## Table of Fermi velocity, maximum atomic spin moment and degree of spin polarisation near the Fermi level for crystals of the CsCl type

Fermi velocity, maximum atomic spin moment and degree of spin polarisation near the Fermi level, calculated with PBE in Elk, for 9 crystals of the CsCl type. Values are below. Note on geometry. Relaxed earlier with PBEsol, a different method.

<table>
<tr><th>crystal</th><th>mean Fermi velocity (×10⁵ m/s)</th><th>max. spin moment of an atom (μB)</th><th>degree of spin polarisation (%)</th></tr>
<tr><td>CoPt</td><td>2.424</td><td>1.9</td><td>83</td></tr>
<tr><td>FeNi</td><td>2.472</td><td>2.7</td><td>82</td></tr>
<tr><td>CaMn</td><td>2.877</td><td>3.7</td><td>49</td></tr>
<tr><td>FePd</td><td>2.896</td><td>3.1</td><td>83</td></tr>
<tr><td>AlFe</td><td>3.189</td><td>0.7</td><td>74</td></tr>
<tr><td>GdMn</td><td>3.336</td><td>6.8</td><td>40</td></tr>
<tr><td>MnNi</td><td>3.467</td><td>3.4</td><td>65</td></tr>
<tr><td>MnPd</td><td>5.938</td><td>3.9</td><td>42</td></tr>
<tr><td>MnAu</td><td>6.212</td><td>3.8</td><td>49</td></tr>
</table>

Degree of spin polarisation near the Fermi level and maximum atomic spin moment tend to move in opposite directions here. There are exceptions. Compare FePd and AlFe. FePd has the higher degree of spin polarisation near the Fermi level, 83 % against 74 %. But its maximum atomic spin moment is larger, 3.1 μB against 0.7 μB.